## Summary of elastic constant C12, c-axis Drude plasma energy, basal-plane product of resistivity and mean free path and shear modulus for crystals that contain platinum

The following table gives elastic constant C12, c-axis Drude plasma energy, basal-plane product of resistivity and mean free path and shear modulus for 11 crystals that contain platinum. These are calculated values, obtained with VASP 6.6.1 at the PBEsol level.

```
crystal            C12 (GPa)  c-axis Drude plasma energy (eV)  basal-plane product of resistivity and mean free path (×10⁻¹⁶ Ω m²)  shear modulus (GPa)
PtTe2 (CdI2 type)         55                            4.406                                                                15.61                 39.5
PdPtTe4 (P-3m1)           52                            4.931                                                                13.31                 33.6
MgTaPt2 (P4/mmm)          81                            6.100                                                                12.18                 97.0
SrGa3Pt (I4mm)            37                            4.810                                                                10.74                 32.1
Zn3Pt (P-6m2)             95                            7.997                                                                 9.56                 44.9
NbPtRh2 (P4/mmm)         206                            4.623                                                                 9.48                153.7
PtPb (NiAs type)          96                            5.322                                                                 8.52                 35.1
AlCuPt (P3m1)            126                            7.689                                                                 8.40                 58.8
FePt (P4/mmm)             89                            6.094                                                                 6.78                110.3
Pt3Re (I4/mmm)           262                            4.131                                                                 6.59                155.9
CoNiPt (P3m1)            177                            5.443                                                                 5.06                115.6
```

On the whole, crystals with a higher shear modulus also have a higher elastic constant C12. Compare MgTaPt2 with PtPb: shear modulus 97.0 GPa against 35.1 GPa, elastic constant C12 81 GPa against 96 GPa. Here the higher shear modulus comes with a lower elastic constant C12, contrary to the tendency. Another exception concerns FePt and AlCuPt. Although FePt has the higher shear modulus of the two, 110.3 GPa as opposed to 58.8 GPa, its elastic constant C12 of 89 GPa is lower than the 126 GPa found for AlCuPt.